Calculated quantities: density and mean nearest-neighbour distance. Set: 16 crystals that contain tellurium. Method: PET-OMAD-S. Program: UPET 0.3.1. The mean atomic mass follows from the chemical formula and is therefore not an output of the calculations.

\begin{tabular}{lrrr}
\hline
crystal & density (g/cm³) & mean nearest-neighbour distance (Å) & mean atomic mass (u) \\
\hline
Cd4TeSe2S (Pmm2) & 5.556 & 2.624 & 95.91 \\
TiRuTe (half-Heusler) & 8.191 & 2.631 & 92.18 \\
Na2Ca3Te4 (P-43m) & 3.075 & 3.045 & 75.18 \\
AlGaAg2Te4 (I-4) & 5.689 & 2.663 & 102.86 \\
In2TeS (P4/mmm) & 6.293 & 2.942 & 97.32 \\
La8Te (P-62m) & 6.729 & 3.321 & 137.65 \\
GaInAg2Te4 (Ama2) & 5.930 & 2.683 & 113.84 \\
CrWMoTeO12 (P4) & 5.247 & 1.815 & 40.71 \\
Pb3TeSe2 (C2/c) & 8.347 & 3.062 & 151.19 \\
Be2TeSe (P-4m2) & 4.797 & 2.299 & 56.15 \\
Li2Zn3Te4 (P-43m) & 5.115 & 2.662 & 80.05 \\
MgZnCdHg3Te6 (P1) & 6.558 & 2.732 & 130.79 \\
CdCu2SnTe4 (I-4) & 6.098 & 2.616 & 108.58 \\
HgCdTe2 (P-4m2) & 6.848 & 2.816 & 142.05 \\
Li5AgTe3 (P-62m) & 3.981 & 2.732 & 58.37 \\
TeSe7 (Pm-3m) & 6.198 & 2.835 & 85.05 \\
\hline
\end{tabular}

The largest value of density is found for Pb3TeSe2, the smallest for Na2Ca3Te4. The two values are 8.347 g/cm³ and 3.075 g/cm³. On the whole, mean atomic mass follows density. Entries with a higher density mostly show a higher mean atomic mass.

TiRuTe and GaInAg2Te4 deviate from this tendency. TiRuTe has the higher density of the two (8.191 g/cm³ against 5.930 g/cm³), yet its mean atomic mass is lower than that of GaInAg2Te4 (92.18 u against 113.84 u). GaInAg2Te4 has the heavier atoms, yet the lower density. This follows from its volume per atom of 31.87 Å³, compared with 18.69 Å³ for TiRuTe: the gain in volume exceeds the gain in mass. A close match in density between TiRuTe and Pb3TeSe2 (8.191 g/cm³, 8.347 g/cm³) is accompanied by a clear difference in mean atomic mass (92.18 u, 151.19 u).